## Work function, density of states near the Fermi level, surface energy and mean nearest-neighbour distance of films with (001) faces that contain silicon

Here we look at 13 films with (001) faces that contain silicon. Their work function, density of states near the Fermi level, surface energy and mean nearest-neighbour distance were calculated with r2SCAN, using VASP 6.6.1, and are given in the table.

<table>
<tr><th>crystal</th><th>crystal structure</th><th>film</th><th>work function (eV)</th><th>DOS within 0.2 eV of the Fermi level (states/eV per atom)</th><th>surface energy (J/m²)</th><th>mean nearest-neighbour distance (Å)</th></tr>
<tr><td>YbSi(001)</td><td>Cmcm</td><td>9.6 Å</td><td>3.5</td><td>0.24</td><td>0.974</td><td>2.7208</td></tr>
<tr><td>LaNiSi2(001)</td><td>Cmcm</td><td>8.2 Å</td><td>3.8</td><td>0.54</td><td>1.363</td><td>2.5167</td></tr>
<tr><td>Nb2MoSi6(001)</td><td>C222</td><td>13.1 Å</td><td>3.9</td><td>0.53</td><td>2.236</td><td>2.5480</td></tr>
<tr><td>ZrSi(001)</td><td>Pnma</td><td>10.6 Å</td><td>3.9</td><td>0.64</td><td>2.393</td><td>2.5744</td></tr>
<tr><td>HfSi(001)</td><td>Pnma</td><td>7.8 Å</td><td>4.1</td><td>0.71</td><td>2.493</td><td>2.5399</td></tr>
<tr><td>TiSi(001)</td><td>Pnma</td><td>7.4 Å</td><td>4.1</td><td>0.97</td><td>2.579</td><td>2.4502</td></tr>
<tr><td>HfMo2Si6(001)</td><td>C222</td><td>19.5 Å</td><td>4.2</td><td>0.33</td><td>2.116</td><td>2.5334</td></tr>
<tr><td>TaW3Si8(001)</td><td>C2/m</td><td>11.9 Å</td><td>4.4</td><td>0.38</td><td>2.473</td><td>2.5484</td></tr>
<tr><td>TiNbSi4(001)</td><td>C2/m</td><td>14.3 Å</td><td>4.4</td><td>0.44</td><td>1.597</td><td>2.4783</td></tr>
<tr><td>TiSi2(001)</td><td>Cmcm</td><td>7.1 Å</td><td>4.5</td><td>0.42</td><td>1.717</td><td>2.4512</td></tr>
<tr><td>NiSi(001)</td><td>P2_13</td><td>6.7 Å</td><td>4.7</td><td>0.35</td><td>0.962</td><td>2.2993</td></tr>
<tr><td>TiIrSi2(001)</td><td>P2_1/m</td><td>18.1 Å</td><td>5.0</td><td>0.48</td><td>1.873</td><td>2.4208</td></tr>
<tr><td>CoPtSi2(001)</td><td>P2_1</td><td>14.1 Å</td><td>5.0</td><td>0.30</td><td>0.955</td><td>2.3368</td></tr>
</table>

The surface energy ranges from 0.955 J/m² for CoPtSi2(001) up to 2.579 J/m² for TiSi(001). When we compare the density of states near the Fermi level with the surface energy, we see that a higher density of states near the Fermi level usually comes with a higher surface energy. This does not hold for LaNiSi2(001) and TaW3Si8(001), though: the density of states near the Fermi level of LaNiSi2(001) is higher (0.54 states/eV per atom compared with 0.38 states/eV per atom), yet its surface energy is lower than that of TaW3Si8(001) (1.363 J/m² compared with 2.473 J/m²).